### Computed defect formation energy, gap between filled and empty levels, maximum shift of a host atom and outward shift of the neighbours for a set of point defects in crystals that contain carbon

The defect formation energy, gap between filled and empty levels, maximum shift of a host atom and outward shift of the neighbours in this table belong to 6 point defects in crystals that contain carbon and result from calculations with PBE in Quantum ESPRESSO.

| crystal | crystal structure | defect | defect formation energy (eV) | gap between filled and empty levels (eV) | max. shift of a host atom (Å) | mean outward shift of neighbours (Å) |
|---|---|---|---|---|---|---|
| Al2CS | R3m | S vacancy, −2% biaxial strain in the (0001) plane, cell of 27 atoms | 2.8 | 0.89 | 0.259 | −0.21 |
| SiC | P6_3mc | C-on-Si antisite (site 2 of 2), cell of 32 atoms | 3.3 | 1.49 | 0.211 | −0.18 |
| CaCN2 | R-3m | N-on-C antisite, cell of 32 atoms | 3.6 | 0.00 | 0.017 | 0.00 |
| ScAlCS | Pmm2 | S vacancy, cell of 31 atoms | 4.0 | 0.05 | 0.075 | −0.02 |
| Al6C3N2 | R-3m | N-on-Al antisite (next to 1 C and 3 N), cell of 33 atoms | 5.2 | 0.89 | 0.436 | 0.23 |
| CaSc2CO2 | I4/mmm | O vacancy, cell of 29 atoms | 6.2 | 0.62 | 0.055 | 0.04 |

Sort the table by defect formation energy, and the outward shift of the neighbours mostly increases along with it. Compare the S vacancy in ScAlCS and the N-on-C antisite in CaCN2: the defect formation energy is 4.0 eV for the S vacancy in ScAlCS and 3.6 eV for the N-on-C antisite in CaCN2, while the outward shift of the neighbours is −0.02 Å and 0.00 Å. So the S vacancy in ScAlCS has the higher defect formation energy but a smaller outward shift of the neighbours. Of all entries, the O vacancy in CaSc2CO2 shows the highest defect formation energy (6.2 eV) and the S vacancy in Al2CS the lowest (2.8 eV). The defect energies assume neutral defects and atoms exchanged with the pure elements.